The table lists the maximum shift of a host atom and defect formation energy of 6 germanium vacancies in crystals that contain germanium, calculated with PBE in the unnamed code.

```
crystal      crystal structure                                                      defect  max. shift of a host atom (Å)  defect formation energy (eV)
MgTi2GeO6                   R3                                Ge vacancy, cell of 39 atoms                           0.38                        -0.587
Cr2MoGe6                  C222  Ge vacancy (next to 2 Cr, 5 Ge and 3 Mo), cell of 35 atoms                           0.33                        -0.031
GeC                       Imm2                  Ge vacancy (site 2 of 3), cell of 29 atoms                           0.27                         0.638
Ge3SnTe2Se2                 Pm                  Ge vacancy (site 1 of 3), cell of 31 atoms                           0.23                         0.670
Ta5Ge3                  I4/mcm                  Ge vacancy (9-fold site), cell of 31 atoms                           0.18                         0.695
Ge3N4                   P6_3/m                                Ge vacancy, cell of 41 atoms                           0.32                         8.761
```

On the whole, the defect formation energy falls as the maximum shift of a host atom rises, though the trend admits exceptions. One departure from the trend concerns the Ge vacancy in Ge3N4 and the Ge vacancy in Ge3SnTe2Se2. The maximum shift of a host atom is 0.32 Å for the Ge vacancy in Ge3N4 and 0.23 Å for the Ge vacancy in Ge3SnTe2Se2, while the defect formation energy is 8.761 eV and 0.670 eV respectively, so the defect formation energy of the Ge vacancy in Ge3N4 is higher. The Ge vacancy in Ge3N4 shows the highest defect formation energy in the table (8.761 eV), while the Ge vacancy in MgTi2GeO6 shows the lowest defect formation energy (-0.587 eV).

Each defect is neutral, and its energy is calculated for atoms exchanged with the pure elements.